The following table covers 6 crystals of space group F-43m that contain oxygen. It shows their calculated mean nearest-neighbour distance and band gap, obtained with WC in Quantum ESPRESSO. The mean atomic mass follows from the formula alone. No calculation of the crystal is needed for it.

| crystal | mean nearest-neighbour distance (Å) | band gap (eV) | mean atomic mass (u) |
|---|---|---|---|
| ZnIn4CdO8 | 2.1237 | 1.053 | 54.65 |
| MgAl4CdO8 | 1.9465 | 3.488 | 26.62 |
| MgIn4CdO8 | 2.1302 | 1.385 | 51.71 |
| BaSrHfTiO6 | 2.1545 | 2.509 | 54.73 |
| MgSc4CdO8 | 2.0841 | 3.545 | 31.75 |
| MgGa4CdO8 | 2.0115 | 2.226 | 38.83 |

- BaSrHfTiO6 has the largest mean nearest-neighbour distance in the table, 2.1545 Å. At the other end, MgAl4CdO8 has the smallest mean nearest-neighbour distance, 1.9465 Å.
- Sorting the rows by mean atomic mass reveals a pattern. Crystals whose mean atomic mass is higher tend to have a mean nearest-neighbour distance that is larger, though not in every case.
- The tendency does not hold everywhere. Take ZnIn4CdO8 and MgIn4CdO8. The mean atomic mass of ZnIn4CdO8 is 54.65 u and that of MgIn4CdO8 is 51.71 u, so ZnIn4CdO8 has the higher mean atomic mass. Even so, the mean nearest-neighbour distance of ZnIn4CdO8 is smaller than that of MgIn4CdO8, 2.1237 Å compared with 2.1302 Å.
- The series MgAl4CdO8 1.9465 Å, MgGa4CdO8 2.0115 Å, MgIn4CdO8 2.1302 Å follows one element down its group. Step by step, the mean nearest-neighbour distance rises.